Computed change in volume per atom, substitution energy and distance to the site's neighbours for point defects in crystals that contain titanium

For 12 point defects in crystals that contain titanium, the change in volume per atom, substitution energy and distance to the site's neighbours were calculated with MACE-MPA-0 using MACE 0.3.16 and are given below.

```
crystal     crystal structure                                                             defect  change in volume (%)  substitution energy (eV)  mean distance to neighbours (Å)
TiTaSi2                  Immm  Al-doped, +1% biaxial strain in the (010) plane, cell of 32 atoms                  −0.1                     0.061                           2.7799
TiNbInC                 P-6m2                                         Cl-doped, cell of 32 atoms                   2.0                     2.516                           2.3962
HfTiS4                     Pc                                          P-doped, cell of 24 atoms                   0.3                     1.526                           2.4440
MgTiB2O6                  R-3                                         Bi-doped, cell of 40 atoms                   5.5                     5.895                           2.2987
Ti5CN4                   I4/m                                          W-doped, cell of 30 atoms                   0.0                     2.405                           2.1448
ZrTi2Pb3O9               Cmm2                                         Sb-doped, cell of 30 atoms                   2.0                     5.814                           1.9372
TiNiSi4                  R-3m                                         Al-doped, cell of 24 atoms                   1.2                     0.396                           2.5686
ZrHfTiN3                 P3m1                                          C-doped, cell of 24 atoms                   0.5                     1.316                           2.2604
Ba2SrTi3O9               Amm2                                         La-doped, cell of 30 atoms                  −2.0                    −1.637                           2.7790
ZrHfTi2Si8                 Cm                                         Nb-doped, cell of 24 atoms                   0.7                     0.411                           2.7187
TiSiC2                   P3m1                                          N-doped, cell of 48 atoms                  −0.3                    −2.844                           1.9743
TiSi2                    Fddd                                         Zr-doped, cell of 36 atoms                   1.6                     0.351                           2.7414
```

Among these crystals, the change in volume per atom is largest for Bi-doped MgTiB2O6, at 5.5 %, and smallest for La-doped Ba2SrTi3O9, at −2.0 %. Crystals with a higher substitution energy mostly have a larger change in volume per atom as well. W-doped Ti5CN4 does not follow this tendency: its substitution energy is higher than that of Zr-doped TiSi2 (2.405 eV compared with 0.351 eV), yet its change in volume per atom is smaller (0.0 % compared with 1.6 %). The substitution energy hardly distinguishes Bi-doped MgTiB2O6 from Sb-doped ZrTi2Pb3O9, at 5.895 eV and 5.814 eV. The change in volume per atom, at 5.5 % and 2.0 %, does.